Each row gives the calculated density of states near the Fermi level and work function for one of 8 films with (110) faces. The calculations used WC, run in PySCF 2.15.1. All structures had been relaxed with PBE before these calculations.

| crystal | crystal structure | film | DOS within 0.2 eV of the Fermi level (states/eV per atom) | work function (eV) |
|---|---|---|---|---|
| K(110) | bcc | 11.2 Å | 0.88 | 2.41 |
| Li2CuGe(110) | F-43m | 8.5 Å | 0.38 | 4.03 |
| KPb2(110) | – | 11 Å, Pb at the surface | 1.37 | 4.37 |
| NbAu(110) | – | 9 Å, Au at the surface | 0.88 | 4.72 |
| AlPt(110) | CsCl type | 19.7 Å | 0.35 | 4.90 |
| TaNb3(110) | Fm-3m | 9.4 Å | 1.37 | 4.93 |
| Nb(110) | bcc | 11.7 Å | 1.43 | 4.94 |
| CuAu(110) | P4/mmm | 4.0 Å | 0.34 | 5.15 |

Of all entries, CuAu(110) has the largest work function, at 5.15 eV. K(110) has the smallest, at 2.41 eV. No clear relation between work function and density of states near the Fermi level is apparent in this table. With almost equal work functions, 4.90 eV for AlPt(110) and 4.93 eV for TaNb3(110), the two crystals still differ markedly in density of states near the Fermi level: 0.35 states/eV per atom against 1.37 states/eV per atom.